The following table reports calculated ionisation energy and mean nearest-neighbour distance for 7 films that contain hafnium, obtained with PBE in CP2K 2026.2.

| crystal | crystal structure | film | ionisation energy (eV) | mean nearest-neighbour distance (Å) |
|---|---|---|---|---|
| HfSnO4(100) | Cmmm | 6.7 Å | 7.69 | 2.0161 |
| HfTiO4(100) | C2 | 9.7 Å | 7.67 | 1.8883 |
| ZrHfO4(100) | Cmmm | 10.2 Å | 7.06 | 2.0206 |
| Zr3Hf2O10(100) | – | 9 Å, Hf at the surface | 5.24 | 2.0493 |
| HfO2(100) | P4_2/nmc | 9.0 Å | 5.15 | 2.0432 |
| BaHfS3(11-20) | P3m1 | 8.9 Å | 4.24 | 2.5629 |
| HfC(110) | zinc blende | 3.6 Å | 3.74 | 2.0562 |

The ionisation energy and the mean nearest-neighbour distance are inversely correlated: where the ionisation energy is higher, the mean nearest-neighbour distance is usually smaller. This trend is not without exceptions. HfSnO4(100) has a higher ionisation energy than HfTiO4(100) (7.69 eV against 7.67 eV), yet its mean nearest-neighbour distance is larger (2.0161 Å against 1.8883 Å).